We calculated the formation energy and minimum direct gap of 13 crystals of space group C2/m that contain tellurium at the PBE level with VASP. The values are listed in the table below.

| crystal | formation energy (eV/atom) | minimum direct gap (eV) |
|---|---|---|
| Bi4AsTe4I | -0.17 | 0.1 |
| SnPbTeS | -0.39 | 0.2 |
| Ge3Sn2Te5 | -0.15 | 0.2 |
| Sb4Te3Se3 | -0.18 | 0.2 |
| Tl2BiSbTe4 | -0.27 | 0.3 |
| Ge2SnTe3 | -0.14 | 0.3 |
| Sn3Pb4Te7 | -0.36 | 0.4 |
| As2Te3 | -0.02 | 0.6 |
| Pb6Te3Se2S | -0.47 | 0.6 |
| Pb5Te4Se | -0.44 | 0.7 |
| Mg5Te3Se2 | -0.96 | 0.9 |
| Ca4TeCI2 | -1.04 | 1.0 |
| RbKLa2Te4 | -1.49 | 1.8 |

On the whole, the formation energy tends to be lower where the minimum direct gap is larger. A comparison of As2Te3 and SnPbTeS runs against this tendency. As2Te3 has the larger minimum direct gap of the two (0.6 eV against 0.2 eV), while its formation energy (-0.02 eV/atom) is higher than that of SnPbTeS (-0.39 eV/atom). The values of minimum direct gap span the interval between 0.1 eV, for Bi4AsTe4I, and 1.8 eV, for RbKLa2Te4. A mean minimum direct gap of 0.3 eV is found for the 4 crystals that contain tin, and a mean of 0.7 eV for all others.